The data cover 14 crystals with the zinc-blende structure. Their lattice parameter a and maximum zone-centre phonon frequency without LO shift were computed in SIESTA at the PBEsol+D3(BJ) level.

| crystal | a (Å) | max. phonon at Γ, no LO shift (cm⁻¹) |
|---|---|---|
| GaN | 4.4896 | 555 |
| ZnO | 4.5274 | 428 |
| GaP | 5.4239 | 373 |
| InP | 5.8613 | 311 |
| MgSe | 5.9181 | 288 |
| GaAs | 5.6424 | 273 |
| MgTe | 6.4008 | 259 |
| ZnSe | 5.6311 | 227 |
| ZnTe | 6.0597 | 198 |
| CdSe | 6.0035 | 187 |
| HgSe | 6.1399 | 160 |
| CdTe | 6.4303 | 157 |
| HgTe | 6.5000 | 138 |
| PbSe | 6.7897 | 123 |

As a rule, a larger lattice parameter a comes with a lower maximum zone-centre phonon frequency without LO shift. The trend is clear but not strict. Against the trend, the maximum zone-centre phonon frequency without LO shift of MgSe is higher than that of ZnSe, at 288 cm⁻¹ against 227 cm⁻¹. This holds although the lattice parameter a of MgSe is larger, at 5.9181 Å against 5.6311 Å. Consider the series GaN 4.4896 Å, GaP 5.4239 Å, GaAs 5.6424 Å. One element moves down its group, and the lattice parameter a rises at every step.